We list below the ionisation energy, electron affinity and band gap of 10 films with (110) faces. None of these numbers is measured: all come from PBE+D3(BJ) calculations run in GPAW. The atomic positions and cell shapes come from an earlier relaxation with PBEsol.

```
crystal       crystal structure             film  ionisation energy (eV)  electron affinity (eV)  band gap (eV)
C(110)                  diamond  5.0 Å, H-capped                    3.51                     1.2          2.336
Mg2Sn(110)         antifluorite            4.8 Å                    3.74                     3.2          0.530
InCuSe2(110)              I-42d           12.2 Å                    4.94                     4.5          0.479
Ga2AsP(110)               I-42d           17.7 Å                    5.02                     4.0          0.991
GaCuSe2(110)              I-42d            7.9 Å                    5.11                     3.9          1.163
CsCl(110)             CsCl type           23.0 Å                    5.42                     0.9          4.505
NaI(110)              rock salt           11.3 Å                    5.53                     2.3          3.197
MgCdTe2(110)              I-42d           11.4 Å                    5.54                     3.6          1.942
ZnBeO2(110)               I-42d            9.0 Å                    6.32                     3.5          2.779
SiO2(110)                C222_1            4.3 Å                    8.32                     2.8          5.512
```

- The band gap is largest for SiO2(110), at 5.512 eV, and smallest for InCuSe2(110), at 0.479 eV.
- In most of the table, the band gap falls as the electron affinity rises, so that a larger electron affinity tends to come with a smaller band gap.
- GaCuSe2(110) and Mg2Sn(110) go against this. Although GaCuSe2(110) has the larger electron affinity of the two (3.9 eV and 3.2 eV), its band gap of 1.163 eV is larger than the 0.530 eV of Mg2Sn(110).
- Likewise, SiO2(110) has a larger electron affinity than C(110) (2.8 eV and 1.2 eV), while its band gap is larger: 5.512 eV for SiO2(110) and 2.336 eV for C(110).